# Mean nearest-neighbour distance, band gap and effective electron mass calculated for crystals of space group I-42m that contain oxygen

Using VASP with r2SCAN, we computed the mean nearest-neighbour distance, band gap and effective electron mass of 20 crystals of space group I-42m that contain oxygen, and the table reports the results.

| crystal | mean nearest-neighbour distance (Å) | band gap (eV) | electron mass (mₑ) |
|---|---|---|---|
| HfSn3O8 | 2.0159 | 2.5 | 0.256 |
| NaLaGe2O6 | 2.0113 | 1.9 | 0.324 |
| NaLaSn2O6 | 2.1426 | 2.8 | 0.332 |
| KGe2BiO6 | 2.0321 | 1.6 | 0.427 |
| Na2CaSiO4 | 1.8882 | 4.6 | 0.470 |
| MgBe3O4 | 1.6963 | 6.7 | 0.477 |
| LaYAl2O6 | 1.9980 | 4.2 | 0.623 |
| BaSrZr2O6 | 2.2244 | 4.0 | 0.697 |
| LaLuGa2O6 | 2.0438 | 4.3 | 0.828 |
| BaCaZr2O6 | 2.2048 | 4.2 | 0.953 |
| HfAl2PbO6 | 1.9913 | 2.8 | 1.009 |
| CaHfAl2O6 | 1.9462 | 3.6 | 1.030 |
| LuScIn2O6 | 2.1202 | 2.3 | 1.128 |
| LuScAl2O6 | 1.9301 | 3.5 | 1.163 |
| Na3TaO8 | 1.7632 | 3.4 | 1.740 |
| BaZrAl2O6 | 2.0173 | 3.4 | 1.845 |
| Rb3NbO8 | 1.8706 | 3.4 | 2.309 |
| Rb2KNbO8 | 1.8567 | 3.4 | 2.640 |
| Zr3TiO8 | 1.9844 | 3.8 | 2.764 |
| Zr2HfTiO8 | 1.9827 | 3.8 | 2.945 |

No systematic connection between the mean nearest-neighbour distance and the band gap is apparent in these results. The values of the band gap span a range between KGe2BiO6, at 1.6 eV, and MgBe3O4, at 6.7 eV.